Calculated values of bulk modulus, volume per atom and shear modulus follow for 10 crystals of space group Imm2. Method: SevenNet-l3i5. Program: SevenNet.

| crystal | bulk modulus (GPa) | volume per atom (Å³) | shear modulus (GPa) |
|---|---|---|---|
| TaVN2 | 265.76 | 9.94 | 114.7 |
| MoSi2C3 | 252.28 | 11.24 | 74.7 |
| Hf2SiSnO8 | 202.31 | 11.48 | 93.1 |
| TaSi2C3 | 175.72 | 11.63 | 70.4 |
| AlB2P3 | 152.31 | 13.81 | 70.7 |
| W4Si7Ge | 217.50 | 13.93 | 97.5 |
| Ta2AsP | 185.12 | 16.89 | 88.1 |
| AlB2Sb3 | 63.52 | 21.93 | 34.5 |
| Zn5TeSe3S | 56.95 | 24.06 | 20.7 |
| Hg5TeSe2S2 | 41.84 | 30.35 | 12.6 |

Hg5TeSe2S2 has the largest volume per atom in the table, at 30.35 Å³. TaVN2 has the smallest, at 9.94 Å³. In most cases, a larger volume per atom goes with a lower bulk modulus. W4Si7Ge and TaSi2C3 go against this. W4Si7Ge has the larger volume per atom (13.93 Å³ against 11.63 Å³), yet its bulk modulus is higher: 217.50 GPa against 175.72 GPa. Mean volume per atom: 12.07 Å³ for the 4 crystals that contain silicon, 19.50 Å³ for the rest.